Calculated with PBEsol in VASP, the maximum gap near the Fermi level and distance to the site's neighbours of 14 point defects in crystals that contain aluminium are summarized in the following table.

| crystal | crystal structure | defect | max. gap near the Fermi level (eV) | mean distance to neighbours (Å) |
|---|---|---|---|---|
| Al4GaInAs6 | C222 | Sn-doped, cell of 24 atoms | 0.47 | 2.625 |
| Al6Sb5As | Pm | Te-doped, cell of 24 atoms | 0.73 | 2.744 |
| Al5GaSb6 | Cm | 16.7% Te | 0.75 | 2.734 |
| AlGaAsP | P3m1 | Ge-doped, cell of 36 atoms | 0.79 | 2.422 |
| AlGa2InP4 | P-42m | Ge-doped, cell of 32 atoms | 0.90 | 2.422 |
| YAl2InN4 | P3m1 | 6.25% O, +3% biaxial strain in the (0001) plane | 1.00 | 2.220 |
| Al2AsP | P-4m2 | S-doped, cell of 32 atoms | 1.02 | 2.436 |
| Al3Ga5N8 | P3m1 | 11.1% Mn | 1.11 | 1.964 |
| Al2GaAsP2 | Imm2 | Sn-doped, cell of 30 atoms | 1.28 | 2.563 |
| AlAs | Cmc2_1 | Ga-doped, −1% biaxial strain in the (10-10) plane, cell of 32 atoms | 1.43 | 2.447 |
| AlGa5N6 | P3m1 | 6.67% Si | 1.81 | 1.783 |
| NbAlO4 | C2/m | Se-doped, cell of 48 atoms | 2.37 | 2.279 |
| Al2B3N5 | Cm | Ge-doped, cell of 30 atoms | 2.51 | 1.869 |
| Al2O3 | C2/m | 5.56% F | 3.16 | 1.938 |

Te-doped Al6Sb5As shows the largest distance to the site's neighbours in the set, 2.744 Å, and AlGa5N6 with 6.67% Si the smallest, 1.783 Å. Across the table, distance to the site's neighbours and maximum gap near the Fermi level broadly move in opposite directions. Exceptions do occur. Ga-doped AlAs has a larger distance to the site's neighbours than YAl2InN4 with 6.25% O (2.447 Å against 2.220 Å), yet its maximum gap near the Fermi level is larger (1.43 eV against 1.00 eV). For Al3Ga5N8 with 11.1% Mn and Al2O3 with 5.56% F, the distance to the site's neighbours is nearly identical (1.964 Å, 1.938 Å), while the maximum gap near the Fermi level differs clearly (1.11 eV, 3.16 eV). Averaged over the 4 crystals that contain nitrogen, the distance to the site's neighbours is 1.959 Å. The remaining ones average 2.461 Å.